### Results for crystals that contain vanadium: net spin moment per atom and volume per atom

The following table contains the calculated net spin moment per atom and volume per atom for 7 crystals that contain vanadium. All values were obtained with r2SCAN in VASP.

```
crystal    structure  net moment per atom (μB)  volume per atom (Å³)
HfTiV2Se8       Cmm2                       0.2                22.836
NaV2O5          Cmcm                       0.1                13.991
HfVCo2        P4/mmm                       0.8                13.947
V2Mn2O7         C2/m                       0.9                12.415
NbVO4           Cmmm                       0.3                11.028
NbV2SnO8        Immm                       0.2                10.986
VSnO4           Pnc2                       0.2                10.853
```

Of the crystals in the table, HfTiV2Se8 had the largest volume per atom (22.836 Å³) and VSnO4 the smallest volume per atom (10.853 Å³). No clear relation between the volume per atom and the net spin moment per atom was found in this table.